This memo covers 15 crystals of space group R-3. Their formation energy and band gap were calculated with GPAW 26.7.0 using PBEsol, and the results are tabulated below.

```
crystal,formation energy (eV/atom),band gap (eV)
Al10CoW,-0.09,0.0
InCu3S3,-0.29,0.0
Li2TaNbS6,-0.99,0.0
Mo6SbTe8,-0.19,0.0
Pd4PtRuBi6,-0.20,0.0
Cr2Te3,-0.15,0.0
Li2BiSbS6,-0.31,0.0
ZnMoO3,-1.64,0.0
Ca3MgTe8,-0.87,1.6
YScB2S6,-1.15,1.6
InBiO3,-1.39,1.6
Zn2SiSnO6,-1.83,2.3
ZnSiO3,-2.22,3.9
Ba2Hf7O16,-3.46,4.0
KAsF6,-2.42,5.1
```

Broadly, formation energy and band gap move in opposite directions: where the formation energy is higher, the band gap is usually smaller. This does not hold for every pair. Ca3MgTe8 has the higher formation energy (−0.87 eV/atom against −1.64 eV/atom for ZnMoO3), yet its band gap is larger: 1.6 eV against 0.0 eV. The 5 crystals that contain oxygen have a mean formation energy of −2.11 eV/atom, against −0.67 eV/atom for the remainder.